### Table of distance to the site's neighbours, substitution energy and change in volume per atom for point defects in crystals that contain selenium

Listed below are the distance to the site's neighbours, substitution energy and change in volume per atom of 10 point defects in crystals that contain selenium. All values were calculated with SevenNet-0 in SevenNet 0.13.0.

```
crystal   crystal structure                      defect  mean distance to neighbours (Å)  substitution energy (eV)  change in volume (%)
Bi2SeO2              I4/mmm  Ti-doped, cell of 25 atoms                           1.9481                     -3.03                -1.879
NaCrSe2                R-3m  Ca-doped, cell of 28 atoms                           2.9596                     -1.50                 0.085
Mo3Se4                  R-3  Ti-doped, cell of 28 atoms                           2.7133                     -1.40                 0.064
MgZnSe2                 R3m  Al-doped, cell of 28 atoms                           2.4501                     -0.44                -0.020
Na3PSe4             P-42_1c  Ge-doped, cell of 32 atoms                           2.3947                     -0.27                 0.210
InCuSe2               I-42d  Cl-doped, cell of 32 atoms                           2.9374                     -0.11                 1.377
Zn5Se2S3                R3m  Cl-doped, cell of 30 atoms                           2.6000                      0.16                 1.246
HfGeSe               P4/nmm  Br-doped, cell of 48 atoms                           2.9416                      0.68                 0.559
Al2Se3                   R3  Sb-doped, cell of 40 atoms                           2.7218                      1.42                 1.912
Mg4Te3Se              P-4m2  As-doped, cell of 32 atoms                           2.5895                      1.67                 0.635
```

- Where the substitution energy is higher, the change in volume per atom is mostly larger as well.
- Compared with Ca-doped NaCrSe2, Al-doped MgZnSe2 has the higher substitution energy (-0.44 eV against -1.50 eV), yet its change in volume per atom is smaller, at -0.020 % against 0.085 %.
- Of all entries, Sb-doped Al2Se3 has the largest change in volume per atom and Ti-doped Bi2SeO2 the smallest change in volume per atom, with 1.912 % and -1.879 %.

The defects are neutral, and their energies refer to atoms exchanged with the pure elements.